This table collects the calculated electron affinity, band gap and mean nearest-neighbour distance of 6 films with (10-10) faces. All values come from PBE+D3 calculations carried out in SIESTA.

```
crystal,crystal structure,film,electron affinity (eV),band gap (eV),mean nearest-neighbour distance (Å)
InN(10-10),wurtzite,9.2 Å,4.662,0.469,2.132
ZnO(10-10),wurtzite,11.2 Å,4.790,1.106,1.948
ZnTe(10-10),wurtzite,11.3 Å,3.350,1.866,2.632
Zn3Te2S(10-10),–,"11 Å, S at the surface",3.715,1.629,2.478
CuI(10-10),wurtzite,3.7 Å,2.185,2.281,2.574
Zn3Te2Se(10-10),–,"11 Å, Se at the surface",3.603,1.792,2.536
```

The electron affinities and mean nearest-neighbour distances broadly run in opposite directions: crystals with a larger electron affinity mostly show a smaller mean nearest-neighbour distance. One departure from the tendency involves ZnTe(10-10) and CuI(10-10). Although ZnTe(10-10) has the larger electron affinity of the two, at 3.350 eV against 2.185 eV, its mean nearest-neighbour distance of 2.632 Å is larger than the 2.574 Å of CuI(10-10). The mean nearest-neighbour distance ranges from 1.948 Å for ZnO(10-10) to 2.632 Å for ZnTe(10-10).